# Lattice parameter a, elastic constant C11 and elastic constant C44 of crystals of space group P-4m2 that contain carbon: calculated values

For each of 9 crystals of space group P-4m2 that contain carbon, the lattice parameter a, elastic constant C11 and elastic constant C44 were calculated with PET-OMAD-S using UPET and are given in the table below.

\begin{tabular}{lrrr}
\hline
crystal & a (Å) & C11 (GPa) & C44 (GPa) \\
\hline
GePbC2 & 3.44 & 269 & 91.3 \\
SnC3 & 2.94 & 346 & 154.1 \\
SiC3 & 2.77 & 618 & 283.1 \\
GeC3 & 2.84 & 587 & 246.5 \\
Si3C & 3.40 & 198 & 101.8 \\
SiGe2C & 3.55 & 187 & 90.4 \\
LuMgAlC2 & 3.65 & 227 & 70.5 \\
TaNbC2 & 3.39 & 318 & 77.8 \\
GeSn2Pb4C & 4.35 & 52 & 17.8 \\
\hline
\end{tabular}

Most crystals with a larger lattice parameter a show a lower elastic constant C44. Compare GePbC2 and TaNbC2. The lattice parameter a is 3.44 Å for GePbC2 and 3.39 Å for TaNbC2, and the elastic constant C44 is 91.3 GPa for GePbC2 and 77.8 GPa for TaNbC2. The crystal with the larger lattice parameter a thus has the higher elastic constant C44, against the tendency. The extremes of elastic constant C44 are 283.1 GPa for SiC3 and 17.8 GPa for GeSn2Pb4C. Series with one element exchanged down a group: SiC3 283.1 GPa, GeC3 246.5 GPa, SnC3 154.1 GPa. The elastic constant C44 falls at each step.